Calculated Young's modulus and longitudinal speed of sound, crystals that contain silicon

For 8 crystals that contain silicon, the Young's modulus and longitudinal speed of sound were calculated with PET-MAD-S 1.6 using UPET 0.3.1. The results are tabulated below. Unlike the other columns, the mean atomic mass followed directly from the formula.

```json
[
  {"crystal": "PtIrSi2", "structure": "Pmn2_1", "Young's modulus (GPa)": 257, "mean atomic mass (u)": 111, "longitudinal speed of sound (km/s)": 5.0},
  {"crystal": "W3Si5Ge", "structure": "Cm", "Young's modulus (GPa)": 391, "mean atomic mass (u)": 85, "longitudinal speed of sound (km/s)": 6.4},
  {"crystal": "SiGeSn2", "structure": "P3m1", "Young's modulus (GPa)": 74, "mean atomic mass (u)": 85, "longitudinal speed of sound (km/s)": 4.3},
  {"crystal": "SiGe3Sn2", "structure": "P3m1", "Young's modulus (GPa)": 77, "mean atomic mass (u)": 81, "longitudinal speed of sound (km/s)": 4.4},
  {"crystal": "Be2SiSnSb2As2", "structure": "P1", "Young's modulus (GPa)": 101, "mean atomic mass (u)": 70, "longitudinal speed of sound (km/s)": 4.9},
  {"crystal": "BaSi2", "structure": "P4_332", "Young's modulus (GPa)": 80, "mean atomic mass (u)": 64, "longitudinal speed of sound (km/s)": 4.8},
  {"crystal": "NbMoSi3C5", "structure": "Cm", "Young's modulus (GPa)": 214, "mean atomic mass (u)": 33, "longitudinal speed of sound (km/s)": 7.9},
  {"crystal": "Si3C", "structure": "P3m1", "Young's modulus (GPa)": 179, "mean atomic mass (u)": 24, "longitudinal speed of sound (km/s)": 8.8}
]
```

At the top of the range for Young's modulus stood W3Si5Ge with 391 GPa, and at the bottom stood SiGeSn2 with 74 GPa. A higher Young's modulus tended to go with a higher longitudinal speed of sound in this table. One case ran the other way: PtIrSi2, with the higher Young's modulus (257 GPa against 179 GPa for Si3C), had a longitudinal speed of sound of 5.0 km/s, lower than the 8.8 km/s of Si3C. Averaged over the 3 crystals that contain tin, the Young's modulus was 84 GPa, against 224 GPa for the rest.